### Table of band gap and ionisation energy, films with (110) faces that contain sulfur

Calculated values of band gap and ionisation energy follow for 11 films with (110) faces that contain sulfur. Method: HSE06@PBE. Program: GPAW. The input structures had already been relaxed using PBE.

```
crystal        crystal structure                     film  band gap (eV)  ionisation energy (eV)
SnS2(110)                  I-42d                   13.0 Å           2.51                    7.35
SnPb2S3(110)              I4/mmm                    6.0 Å           1.99                    4.74
InAgS2(110)                I-42d                    8.4 Å           2.13                    6.64
LiGaS2(110)                I-42d                    8.0 Å           3.85                    7.12
CdS(110)             zinc blende                    4.2 Å           2.96                    6.67
SiS2(110)                      –   10 Å, S at the surface           3.57                    7.52
Ba3ZnP2S(110)             P4/mmm                    6.6 Å           1.50                    3.80
AgPS3(110)                  C2/m                    5.7 Å           2.75                    6.50
Pb2SeS(110)                 P4mm                   18.4 Å           1.43                    4.81
Cd7Se2S5(110)                  –  15 Å, Se at the surface           2.01                    6.35
CaSO4(110)                 F-43m                    6.0 Å           6.83                    8.76
```

In most cases, a higher ionisation energy goes with a larger band gap. SnS2(110) and CdS(110) go against this. SnS2(110) has the higher ionisation energy (7.35 eV against 6.67 eV), yet its band gap is smaller: 2.51 eV against 2.96 eV.